**Computed change in volume per atom, maximum gap near the Fermi level, distance to the site's neighbours and substitution energy for gallium-doped crystals**

The table lists the change in volume per atom, maximum gap near the Fermi level, distance to the site's neighbours and substitution energy of 8 gallium-doped crystals, calculated with rVV10 in the unnamed plane-wave code.

```json
[
  {"crystal": "ZrSeS", "crystal structure": "Cm", "defect": "Ga-doped, cell of 36 atoms", "change in volume (%)": -0.1, "max. gap near the Fermi level (eV)": 0.67, "mean distance to neighbours (Å)": 2.79, "substitution energy (eV)": 3.99},
  {"crystal": "Sc2Ge2Te5", "crystal structure": "P-3m1", "defect": "Ga-doped, cell of 36 atoms", "change in volume (%)": -0.2, "max. gap near the Fermi level (eV)": 0.51, "mean distance to neighbours (Å)": 3.06, "substitution energy (eV)": -0.24},
  {"crystal": "GeSnI2Br2", "crystal structure": "P2/m", "defect": "Ga-doped, cell of 24 atoms", "change in volume (%)": -2.0, "max. gap near the Fermi level (eV)": 1.17, "mean distance to neighbours (Å)": 3.00, "substitution energy (eV)": 0.72},
  {"crystal": "GeSnSeS", "crystal structure": "Pm", "defect": "Ga-doped, cell of 32 atoms", "change in volume (%)": -0.4, "max. gap near the Fermi level (eV)": 0.61, "mean distance to neighbours (Å)": 2.55, "substitution energy (eV)": 0.29},
  {"crystal": "MoS2", "crystal structure": "P6_3/mmc", "defect": "Ga-doped, cell of 24 atoms", "change in volume (%)": 1.7, "max. gap near the Fermi level (eV)": 0.52, "mean distance to neighbours (Å)": 2.48, "substitution energy (eV)": 4.49},
  {"crystal": "MnFeH4O4", "crystal structure": "P2/m", "defect": "Ga-doped, cell of 40 atoms", "change in volume (%)": -1.0, "max. gap near the Fermi level (eV)": 0.33, "mean distance to neighbours (Å)": 2.04, "substitution energy (eV)": 0.33},
  {"crystal": "PdGeS3", "crystal structure": "C2/m", "defect": "Ga-doped, cell of 30 atoms", "change in volume (%)": -1.1, "max. gap near the Fermi level (eV)": 0.88, "mean distance to neighbours (Å)": 2.31, "substitution energy (eV)": -0.06},
  {"crystal": "HfS2", "crystal structure": "CdI2 type", "defect": "Ga-doped, cell of 27 atoms", "change in volume (%)": -1.7, "max. gap near the Fermi level (eV)": 0.48, "mean distance to neighbours (Å)": 2.54, "substitution energy (eV)": 4.53}
]
```

Of all entries, the substitution energy was highest for Ga-doped HfS2 (4.53 eV) and lowest for Ga-doped Sc2Ge2Te5 (-0.24 eV). The substitution energy and the distance to the site's neighbours did not appear to be related in any clear way here. The defects carried no charge. Their energies assumed atoms were exchanged with the pure elements.